Results for crystals of four elements: minimum direct gaps

For 9 crystals of four elements, the minimum direct gaps were calculated with rSCAN using VASP 6.6.1, and the results are collected in the table below. The geometries come from an earlier relaxation with PBEsol. The mean atomic mass is not a result of the calculations. It follows directly from the chemical formula.

```
crystal       structure  mean atomic mass (u)  minimum direct gap (eV)
YSc4InN6           C2/m                 38.97                      1.9
NaLaZr2O6          Imm2                 44.03                      4.4
Ba3CaNb2O9     P6_3/mmc                 52.12                      3.7
CsRbPbCl6         F-43m                 70.92                      1.6
Ba2TaBiO6          Amm2                 76.06                      1.1
Cs2Pb2Br3Cl3       Pmm2                102.63                      2.1
CsRbTeI6          F-43m                123.04                      1.8
InTlTeSe           Ima2                131.44                      0.7
HgPb3Te3Se         Amm2                160.50                      0.7
```

For the 3 crystals that contain oxygen, the mean minimum direct gap comes to 3.1 eV. For all other crystals it is 1.5 eV. If the crystals are compared in pairs, the one with the higher mean atomic mass usually has the smaller minimum direct gap. Compare Ba3CaNb2O9 with YSc4InN6: Ba3CaNb2O9 has the higher mean atomic mass (52.12 u against 38.97 u) but the larger minimum direct gap (3.7 eV against 1.9 eV).